### Band gap and formation energy calculated for crystals that contain sulfur

Using VASP with r2SCAN, we computed the band gap and formation energy of 13 crystals that contain sulfur, and the table reports the results. The mean atomic mass needs no calculation, since it follows from the chemical formula alone.

| crystal | structure | band gap (eV) | formation energy (eV/atom) | mean atomic mass (u) |
|---|---|---|---|---|
| KInTeS | Pmm2 | 0.23 | -0.8725 | 78 |
| HfMoS4 | Cmmm | 0.00 | -1.0334 | 67 |
| Lu2VAsS8 | I-4m2 | 1.03 | -1.1405 | 61 |
| TlCu4S3 | P4/mmm | 0.00 | -0.3155 | 69 |
| Zn5HgS6 | P3m1 | 1.40 | -0.8286 | 60 |
| LaTa2AlS8 | C2 | 1.02 | -1.2716 | 65 |
| Hg2TeS | P4/mmm | 0.00 | 0.0142 | 140 |
| Pd4S | P-42_1c | 0.00 | -0.2234 | 92 |
| InS | CsCl type | 0.00 | -0.2352 | 73 |
| Zn2SeS | Pmc2_1 | 2.26 | -0.9048 | 60 |
| Cs2Sr8Si3S5 | Fmm2 | 0.00 | -1.1156 | 67 |
| Na3NbS4 | I-43m | 2.13 | -1.3026 | 36 |
| MoSnS4 | I-4 | 0.21 | -0.3970 | 57 |

The mean atomic mass and the band gap broadly move in opposite directions: a higher mean atomic mass usually goes with a smaller band gap. An example that departs from the trend is KInTeS. Its mean atomic mass of 78 u lies above the 67 u of HfMoS4, yet its band gap is larger: 0.23 eV against 0.00 eV. The mean atomic mass hardly distinguishes Lu2VAsS8 from Zn2SeS, with 61 u and 60 u. Their band gaps, however, are 1.03 eV and 2.26 eV.